**Computed density of states near the Fermi level and mean nearest-neighbour distance for films with (10-10) faces**

The table below lists the density of states near the Fermi level and mean nearest-neighbour distance of 20 films with (10-10) faces. I calculated all values with PBEsol in CP2K 2026.2.

```
crystal,crystal structure,film,DOS within 0.2 eV of the Fermi level (states/eV per atom),mean nearest-neighbour distance (Å)
WB2(10-10),P6_3/mmc,10.1 Å,0.22,1.9025
NbN(10-10),NiAs type,10.2 Å,0.53,2.1627
Nb2CN(10-10),P-3m1,10.4 Å,0.39,2.1666
VP(10-10),NiAs type,8.0 Å,0.91,2.3266
Ni3As2P(10-10),–,"9 Å, P at the surface",0.70,2.3493
NiAs(10-10),NiAs type,12.7 Å,0.63,2.3979
Ni3SbAs2(10-10),–,"9 Å, Sb at the surface",0.73,2.4039
Ni3BiAs2(10-10),–,"9 Å, Bi at the surface",0.71,2.4154
NiCuTeS(10-10),–,"7 Å, S at the surface",0.75,2.4879
NiRu2(10-10),–,"7 Å, Ni at the surface",1.34,2.5253
NiCuTeSe(10-10),–,"7 Å, Se at the surface",0.80,2.5325
NiCuTe2(10-10),–,"7 Å, Te at the surface",0.86,2.5838
Ru(10-10),–,"7 Å, Ru at the surface",1.43,2.6017
CuAu2Sn(10-10),–,"8 Å, Cu at the surface",0.30,2.6034
IrRu2(10-10),–,"7 Å, Ir at the surface",1.00,2.6134
Au2PdSn(10-10),–,"8 Å, Pd at the surface",0.44,2.7014
AgAu2Sn(10-10),–,"8 Å, Ag at the surface",0.41,2.7173
RhPb(10-10),P6/mmm,16.4 Å,0.54,2.7790
AuSn(10-10),–,"8 Å, Sn at the surface",0.51,2.7950
Sr(10-10),hcp,7.2 Å,1.32,4.1127
```

In this table I find no clear relation between the density of states near the Fermi level and the mean nearest-neighbour distance. The density of states near the Fermi level is nearly the same for NiRu2(10-10) and Sr(10-10) (1.34 states/eV per atom and 1.32 states/eV per atom), yet their mean nearest-neighbour distances differ clearly: 2.5253 Å and 4.1127 Å.